Calculated mean nearest-neighbour distance, effective electron mass and density of crystals that contain aluminium

This table collects calculated mean nearest-neighbour distance, effective electron mass and density for 13 crystals that contain aluminium, obtained with PBEsol as implemented in GPAW.

| crystal | structure | mean nearest-neighbour distance (Å) | electron mass (mₑ) | density (g/cm³) |
|---|---|---|---|---|
| AlGaCu2O4 | P-3m1 | 1.8845 | 0.53 | 5.636 |
| AlB3As4 | P-43m | 2.1566 | 0.24 | 4.691 |
| Al3In3As2P4 | Cm | 2.4332 | 0.15 | 4.106 |
| Al2GaAg3S6 | P31m | 2.4049 | 0.36 | 4.889 |
| HfAl2PbO6 | R32 | 1.9726 | 0.93 | 8.523 |
| ScAl2GaO6 | R3 | 1.9292 | 0.44 | 4.536 |
| Al2Se3 | Cc | 2.3681 | 0.19 | 3.936 |
| SrAl2SnO6 | R32 | 1.9646 | 0.26 | 5.661 |
| AlBAsN | P3m1 | 1.7923 | 0.26 | 4.249 |
| AlGaCu2O4 | C2/m | 1.8832 | 0.51 | 5.632 |
| MgAl2Se4 | spinel | 2.5478 | 0.36 | 4.229 |
| GaAlN2 | P-6m2 | 1.9383 | 0.21 | 4.851 |
| SrLiAl2InP4 | P-42m | 2.4624 | 0.12 | 3.062 |

- In general, a higher density goes with a larger effective electron mass in this table, though not in every case.
- For GaAlN2 and MgAl2Se4, the tendency is reversed. Although GaAlN2 has the higher density (4.851 g/cm³ against 4.229 g/cm³), its effective electron mass of 0.21 mₑ is smaller than that of MgAl2Se4, 0.36 mₑ.
- A further exception is found for SrAl2SnO6 and ScAl2GaO6: SrAl2SnO6 has the higher density (5.661 g/cm³ against 4.536 g/cm³), yet its effective electron mass is smaller, at 0.26 mₑ compared with 0.44 mₑ for ScAl2GaO6.
- Taking only the 5 crystals that contain oxygen, the mean effective electron mass comes to 0.53 mₑ. The remaining crystals give 0.24 mₑ.
- The effective electron mass ranges from 0.12 mₑ for SrLiAl2InP4 to 0.93 mₑ for HfAl2PbO6.